Electron affinity, energy above the bulk, net spin moment per atom and ionisation energy in single layers

Listed here are 7 single layers with their electron affinity, energy above the bulk, net spin moment per atom and ionisation energy, as calculated with PBE+D3(BJ) in the unnamed plane-wave code.

| crystal | electron affinity (eV) | energy above the bulk (J/m²) | net moment per atom (μB) | ionisation energy (eV) |
|---|---|---|---|---|
| CuCl2 | 6.349 | 0.212 | 0.33 | 6.6 |
| NiCl2 | 5.378 | 0.231 | 0.67 | 6.6 |
| CrI3 | 4.390 | 0.268 | 0.75 | 5.7 |
| Cr2SiGeTe6 | 4.524 | 0.431 | 0.60 | 4.8 |
| CrBr2 | 4.298 | 0.246 | 1.33 | 4.8 |
| TiCrI6 | 4.705 | 0.277 | 0.50 | 4.7 |
| MnBi2Te4 | 4.048 | 0.444 | 0.71 | 4.7 |

On the whole, the electron affinity is smaller where the net spin moment per atom is larger. The tendency does not hold for NiCl2 and Cr2SiGeTe6: with 0.67 μB the net spin moment per atom of NiCl2 is larger than the 0.60 μB of Cr2SiGeTe6, while the electron affinity of NiCl2, 5.378 eV, is larger than that of Cr2SiGeTe6, 4.524 eV. I find the largest net spin moment per atom for CrBr2 and the smallest for CuCl2, at 1.33 μB and 0.33 μB respectively.